In this table you will find 15 crystals of space group Cmc2_1. I computed their band gaps with r2SCAN, running VASP 6.6.1. The crystal structures had been relaxed beforehand with a different method, PBEsol. I have included the mean atomic mass, but it was not calculated in the same sense as the other columns. It comes from the formula alone.

| crystal | band gap (eV) | mean atomic mass (u) |
|---|---|---|
| Mg3Hf2O7 | 5.320 | 45 |
| Na2SiO3 | 4.585 | 20 |
| Li2GeO3 | 4.380 | 22 |
| ScTaO4 | 3.900 | 48 |
| Sc2TiO5 | 3.697 | 27 |
| TaAlO4 | 3.644 | 45 |
| Mg3Ti2O7 | 3.363 | 23 |
| NbSbO5 | 3.042 | 42 |
| BaMo2Se2O11 | 2.761 | 41 |
| MnS | 2.108 | 43 |
| Sr2YInSe5 | 1.792 | 86 |
| Ta2NbN5 | 1.312 | 66 |
| ZrGeTe4 | 0.383 | 112 |
| In3SbAs2 | 0.153 | 103 |
| CoPt3Si4 | 0.000 | 95 |

- The band gap ranges from 0.000 eV for CoPt3Si4 up to 5.320 eV for Mg3Hf2O7.
- On the whole, crystals with a larger band gap have a lower mean atomic mass, though the rule is not strict.
- Compare Mg3Hf2O7 and Mg3Ti2O7. The band gap is 5.320 eV for Mg3Hf2O7 and 3.363 eV for Mg3Ti2O7, the mean atomic mass 45 u and 23 u. Here the crystal with the larger band gap has the higher mean atomic mass, contrary to the trend.
- Of the crystals in the table, 9 contain oxygen. Their mean band gap is 3.855 eV, against 0.958 eV for the remaining ones.